The values in the table below are the outward shift of the neighbours and maximum gap near the Fermi level of 13 point defects in crystals that contain phosphorus, calculated with PBEsol using GPAW.

| crystal | crystal structure | defect | mean outward shift of neighbours (Å) | max. gap near the Fermi level (eV) |
|---|---|---|---|---|
| PtP2 | Pa-3 | Pt vacancy, cell of 23 atoms | -0.093 | 0.2 |
| AlBP2 | P3m1 | B-on-Al antisite (site 1 of 3), cell of 48 atoms | -0.264 | 0.3 |
| InP | zinc blende | P-on-In antisite, cell of 32 atoms | -0.117 | 0.4 |
| Cs2SiAsP | Ima2 | P-on-Si antisite, cell of 30 atoms | 0.019 | 0.5 |
| In2AsP | R3m | P vacancy, cell of 27 atoms | -0.244 | 0.5 |
| AlP | zinc blende | P-on-Al antisite, cell of 54 atoms | -0.036 | 0.6 |
| SiP | – | P vacancy (site 1 of 3), sheet, cell of 35 atoms | -0.164 | 0.6 |
| ZnGeP2 | I-42d | Ge vacancy, cell of 31 atoms | -0.223 | 0.7 |
| Sr3P4 | Fdd2 | Sr vacancy (site 2 of 2), cell of 27 atoms | 0.016 | 0.8 |
| BP | zinc blende | B-on-P antisite, cell of 54 atoms | -0.135 | 0.9 |
| Na3AlP2 | Ibam | Al vacancy, cell of 23 atoms | 0.119 | 1.0 |
| AlIn5P6 | Cm | Al-on-In antisite (site 3 of 5), cell of 24 atoms | -0.122 | 1.0 |
| B12AsP | R3m | B-on-P antisite, cell of 56 atoms | -0.103 | 2.2 |

The Al vacancy in Na3AlP2 comes out with the largest outward shift of the neighbours in the table (0.119 Å), and the B-on-Al antisite in AlBP2 with the smallest outward shift of the neighbours (-0.264 Å). Sorting the table by outward shift of the neighbours does not bring the maximum gap near the Fermi level into any recognisable order.